The Poisson's ratio and elastic constant C12 of 7 crystals of space group P-6 that contain nitrogen are collected here. Each value is the result of a calculation with SevenNet-l3i5 in SevenNet 0.13.0.

| crystal | Poisson's ratio | C12 (GPa) |
|---|---|---|
| ZrWN2 | 0.420 | 269.9 |
| ZrMoN2 | 0.398 | 251.8 |
| Nb3Al3N8 | 0.386 | 117.5 |
| Ta3Al3N8 | 0.378 | 112.0 |
| Na3Ga2Tl3N6 | 0.315 | 51.5 |
| Al3P3N8 | 0.300 | 149.9 |
| Na3Ga2In3N6 | 0.291 | 47.4 |

- Where the elastic constant C12 is higher, the Poisson's ratio is mostly higher too.
- Not every crystal fits. Al3P3N8 has the higher elastic constant C12 (149.9 GPa, against 112.0 GPa for Ta3Al3N8) but the lower Poisson's ratio (0.300, against 0.378).
- Among these crystals, ZrWN2 has the highest elastic constant C12 (269.9 GPa) and Na3Ga2In3N6 the lowest elastic constant C12 (47.4 GPa).